## Distance to the site's neighbours and change in volume per atom for a set of point defects in crystals that contain phosphorus

We calculated the distance to the site's neighbours and change in volume per atom for 16 point defects in crystals that contain phosphorus and collected the results in the table below. The method was PBE, and the program was GPAW.

| crystal | crystal structure | defect | mean distance to neighbours (Å) | change in volume (%) |
|---|---|---|---|---|
| In4As3P | P-43m | Se-doped, cell of 32 atoms | 2.80 | 1.658 |
| GaP | zinc blende | Si-doped, cell of 32 atoms | 2.41 | 0.549 |
| AlIn4P5 | R3m | As-doped, cell of 30 atoms | 2.63 | 0.740 |
| LaFe4P12 | Im-3 | 12.5% Al | 2.46 | 2.338 |
| LiFeP | P4/nmm | As-doped, cell of 24 atoms | 2.34 | 1.173 |
| Li2ZnCdP2 | P-4m2 | 25% Pb | 2.79 | 16.797 |
| TaP | WC type | 25% Te, −1.2% biaxial strain in the (0001) plane | 2.67 | 5.003 |
| Al4In3As3P4 | R3m | Te-doped, cell of 42 atoms | 2.73 | 1.583 |
| Fe2P | P4/nmm | 12.5% Mn | 2.24 | 0.732 |
| Hg2PI | R3m | 25% Se | 2.78 | 1.751 |
| Nb4AsP3 | C2 | 25% Hf | 2.62 | 3.462 |
| TaNbP2 | Imm2 | 11.1% Hf, −2% biaxial strain in the (001) plane | 2.56 | 0.540 |
| Ga2AsP | R3m | Sn-doped, cell of 32 atoms | 2.63 | 2.561 |
| Al3Ga3As4P2 | P3m1 | 16.7% Si | 2.39 | -0.324 |
| AlIn2AsP2 | P3m1 | C-doped, cell of 24 atoms | 2.18 | -3.737 |
| CuSi2P3 | P3m1 | As-doped, cell of 24 atoms | 2.43 | 1.347 |

Of all the crystals, Li2ZnCdP2 with 25% Pb had the largest change in volume per atom (16.797 %), while C-doped AlIn2AsP2 had the smallest (-3.737 %). As a rule, a larger distance to the site's neighbours went along with a larger change in volume per atom in this table. The rule was a tendency, and it had exceptions. Not all crystals followed this. Compared with TaP with 25% Te, Se-doped In4As3P had a larger distance to the site's neighbours, 2.80 Å against 2.67 Å, and still a smaller change in volume per atom, 1.658 % against 5.003 %. The distance to the site's neighbours alone did not fix the change in volume per atom. For example, Se-doped In4As3P (2.80 Å) and Li2ZnCdP2 with 25% Pb (2.79 Å) were very close in distance to the site's neighbours, but their change in volume per atom values, 1.658 % and 16.797 %, were clearly apart.